## Computed net spin moment per atom, volume per atom and Young's modulus for crystals of three elements

The table below holds the net spin moment per atom, volume per atom and Young's modulus of 7 crystals of three elements. All values were calculated with rVV10 in the unnamed plane-wave code.

| crystal | structure | net moment per atom (μB) | volume per atom (Å³) | Young's modulus (GPa) |
|---|---|---|---|---|
| ReTeSe | P-3m1 | 0.23 | 24.193 | 31.84 |
| Co2CCl2 | P-3m1 | 0.36 | 13.935 | 51.12 |
| CrCo2S4 | P-42m | 0.26 | 18.992 | 40.75 |
| Li2ReCl6 | R-3 | 0.33 | 21.383 | 29.94 |
| FeH2O2 | P-3m1 | 0.80 | 8.399 | 75.27 |
| MnZnCl4 | C2/m | 0.83 | 22.202 | 31.76 |
| TiCoCl6 | R3 | 0.38 | 22.824 | 28.39 |

A larger volume per atom mostly goes with a lower Young's modulus. The tendency does not hold for ReTeSe and Li2ReCl6: the volume per atom of ReTeSe is larger (24.193 Å³ against 21.383 Å³), but its Young's modulus, 31.84 GPa, is higher than that of Li2ReCl6, 29.94 GPa. No crystal in the table exceeds the Young's modulus of FeH2O2 (75.27 GPa), and none falls below that of TiCoCl6 (28.39 GPa).